For each of 15 films that contain sulfur, the band gap, electron affinity and surface energy were calculated with PBEsol, using VASP 6.6.1, and are entered in the table.

| crystal | crystal structure | film | band gap (eV) | electron affinity (eV) | surface energy (J/m²) |
|---|---|---|---|---|---|
| NaLuS2(11-20) | R-3m | 7.7 Å | 2.503 | 2.62 | 0.88 |
| SrS(110) | rock salt | 8.5 Å | 2.267 | 1.94 | 0.87 |
| BaS(110) | rock salt | 6.7 Å | 1.114 | 2.36 | 0.79 |
| Ga2SeS(100) | Pmn2_1 | 5.6 Å | 0.337 | 5.10 | 0.66 |
| Cu2GeS3(010) | Cc | 11.1 Å | 0.466 | 4.60 | 0.49 |
| MgZn3S4(11-20) | P3m1 | 3.8 Å | 3.217 | 3.19 | 0.43 |
| MgZn4Se4S(11-20) | R3m | 8.0 Å | 2.129 | 3.72 | 0.41 |
| MgCd3Se3S(11-20) | R3m | 4.2 Å | 2.198 | 3.76 | 0.33 |
| Mg3HgTe2S2(11-20) | P3m1 | 6.5 Å | 2.046 | 3.48 | 0.33 |
| Cd4Te2SeS(11-20) | R3m | 6.6 Å | 1.494 | 3.98 | 0.29 |
| Cd3TeSeS(11-20) | P3m1 | 8.7 Å | 1.390 | 4.18 | 0.27 |
| GeSnTeS(11-20) | R3m | 4.2 Å | 1.001 | 3.84 | 0.24 |
| HgS(110) | zinc blende | 8.3 Å | 0.705 | 4.85 | 0.22 |
| InAgS2(11-20) | P3m1 | 8.2 Å | 0.904 | 4.76 | 0.22 |
| TaAgS3(001) | Pnma | 6.1 Å | 0.440 | 5.21 | 0.17 |

Where the band gap is larger, the electron affinity tends to be smaller. Compare MgCd3Se3S(11-20) with BaS(110): MgCd3Se3S(11-20) has the larger band gap (2.198 eV against 1.114 eV) but the larger electron affinity (3.76 eV against 2.36 eV). The largest electron affinity in the table is that of TaAgS3(001) (5.21 eV), the smallest that of SrS(110) (1.94 eV).